The table lists the density of states near the Fermi level and work function of 9 films that contain nickel, calculated with LDA in VASP. Before these runs, r2SCAN relaxes each crystal structure.

```
crystal	crystal structure	film	DOS within 0.2 eV of the Fermi level (states/eV per atom)	work function (eV)
NiSi(010)	Pmmn	8.1 Å	0.31	5.1
Al3NiCuPt(110)	P4mm	8.4 Å	0.34	4.9
NiCu5(100)	C2/m	8.2 Å	0.45	5.2
NiH(110)	rock salt	11.7 Å	0.53	4.8
CaNiGe(100)	P4/nmm	6.2 Å	0.69	3.4
KNi2Se2(100)	I4/mmm	3.9 Å	0.83	4.6
Ti2NiPtSi2(100)	Pmn2_1	7.4 Å	0.84	4.8
NiW(110)	P4/mmm	5.6 Å	1.21	4.7
Nb2Ni(100)	I4/mcm	12.3 Å	1.22	3.9
```

A larger work function usually goes with a lower density of states near the Fermi level in this set. One exception is NiW(110) compared with CaNiGe(100). Its work function is larger (4.7 eV against 3.4 eV), while its density of states near the Fermi level is higher (1.21 states/eV per atom against 0.69 states/eV per atom). NiCu5(100) tops the table in work function with 5.2 eV. CaNiGe(100) sits at the bottom with 3.4 eV.